# Table of distance to the site's neighbours and maximum gap near the Fermi level for point defects in crystals that contain lutetium

Below are 10 point defects in crystals that contain lutetium with their distance to the site's neighbours and maximum gap near the Fermi level. The values come from PBE calculations in VASP.

```json
[
  {"crystal": "RbLuO2", "crystal structure": "R-3m", "defect": "25% Hf", "mean distance to neighbours (Å)": 2.160, "max. gap near the Fermi level (eV)": 3.389},
  {"crystal": "LuY3O6", "crystal structure": "R3", "defect": "Ba-doped, cell of 30 atoms", "mean distance to neighbours (Å)": 2.698, "max. gap near the Fermi level (eV)": 4.216},
  {"crystal": "KLuS2", "crystal structure": "R-3m", "defect": "25% Sr", "mean distance to neighbours (Å)": 3.065, "max. gap near the Fermi level (eV)": 2.062},
  {"crystal": "CaLu2S4", "crystal structure": "spinel", "defect": "In-doped, cell of 28 atoms", "mean distance to neighbours (Å)": 2.674, "max. gap near the Fermi level (eV)": 1.580},
  {"crystal": "LuY2ScO6", "crystal structure": "R3", "defect": "Ca-doped, cell of 40 atoms", "mean distance to neighbours (Å)": 2.392, "max. gap near the Fermi level (eV)": 4.588},
  {"crystal": "RbLuSe2", "crystal structure": "R-3m", "defect": "Ba-doped, cell of 28 atoms", "mean distance to neighbours (Å)": 3.346, "max. gap near the Fermi level (eV)": 1.884},
  {"crystal": "LuF3", "crystal structure": "P-3m1", "defect": "Sr-doped, cell of 36 atoms", "mean distance to neighbours (Å)": 2.450, "max. gap near the Fermi level (eV)": 7.414},
  {"crystal": "LaLuY2O6", "crystal structure": "P3m1", "defect": "Zr-doped, cell of 30 atoms", "mean distance to neighbours (Å)": 2.168, "max. gap near the Fermi level (eV)": 3.562},
  {"crystal": "LuNbSi2O8", "crystal structure": "I-4m2", "defect": "In-doped, cell of 48 atoms", "mean distance to neighbours (Å)": 2.001, "max. gap near the Fermi level (eV)": 3.136},
  {"crystal": "Lu3Sc2N5", "crystal structure": "R-3m", "defect": "20% O", "mean distance to neighbours (Å)": 2.400, "max. gap near the Fermi level (eV)": 0.630}
]
```

The extremes of maximum gap near the Fermi level are Sr-doped LuF3 with 7.414 eV and Lu3Sc2N5 with 20% O with 0.630 eV. Across this table, the maximum gap near the Fermi level gives no clear guide to the distance to the site's neighbours.